The lattice parameter b and lattice parameter a given below were computed for 9 crystals of space group Immm that contain tellurium at the WC level, with SIESTA used for all runs. Calculations of this type do not establish that the crystals can be made, and a number of them exist only on paper.

| crystal | b (Å) | a (Å) |
|---|---|---|
| Ge2SnTe3 | 6.1125 | 4.306 |
| Al2GaInTe3Se | 5.8877 | 5.835 |
| Pb3TeSe2 | 6.2768 | 4.419 |
| Cd3TeSe2 | 5.8131 | 4.055 |
| Hg2PbTeSe2 | 6.1385 | 4.157 |
| Sn3TeSe2 | 6.1408 | 4.326 |
| Al3GaTe3Se | 5.7793 | 5.757 |
| AlGaIn2Te3Se | 6.0003 | 5.989 |
| GaIn3Te3Se | 6.0853 | 6.040 |

The smallest lattice parameter b is obtained for Al3GaTe3Se (5.7793 Å) and the largest lattice parameter b for Pb3TeSe2 (6.2768 Å). Within this table, lattice parameter a cannot be predicted from lattice parameter b in any evident way. The mean lattice parameter b is 5.8891 Å for the 3 crystals that contain aluminium and 6.0945 Å for all others in the table.